### Crystals of two elements and their calculated Poisson's ratio, mean nearest-neighbour distance and density

We calculated the Poisson's ratio, mean nearest-neighbour distance and density of 14 crystals of two elements with optB88-vdW as implemented in SIESTA, and the table that follows reports the values obtained.

| crystal | structure | Poisson's ratio | mean nearest-neighbour distance (Å) | density (g/cm³) |
|---|---|---|---|---|
| Ti2Co | antifluorite | 0.45 | 2.502 | 5.3 |
| YPb3 | Cu3Au type | 0.42 | 3.471 | 10.0 |
| TaS2 | CdI2 type | 0.22 | 2.485 | 7.0 |
| HfTe2 | CdI2 type | 0.23 | 2.904 | 7.7 |
| SnS2 | CdI2 type | 0.25 | 2.639 | 4.3 |
| TiS3 | P2_1/m | 0.27 | 2.286 | 3.2 |
| LaAg | CsCl type | 0.37 | 3.287 | 7.5 |
| BP | P6_3/mmc | 0.23 | 1.879 | 2.1 |
| WTe2 | P6_3/mmc | 0.23 | 2.769 | 9.2 |
| HgF2 | fluorite | 0.44 | 2.430 | 9.0 |
| SrF2 | fluorite | 0.30 | 2.525 | 4.2 |
| IrO2 | rutile | 0.36 | 1.972 | 11.4 |
| MoTe2 | P6_3/mmc | 0.24 | 2.767 | 7.3 |
| LaCd | CsCl type | 0.34 | 3.378 | 7.0 |

The Poisson's ratio of Ti2Co, 0.45, is the highest in the set, whereas that of TaS2, 0.22, is the lowest. No evident connection between the density and the Poisson's ratio can be read from the table. The 3 crystals that contain tellurium have a mean Poisson's ratio of 0.23, while the remaining crystals average 0.33.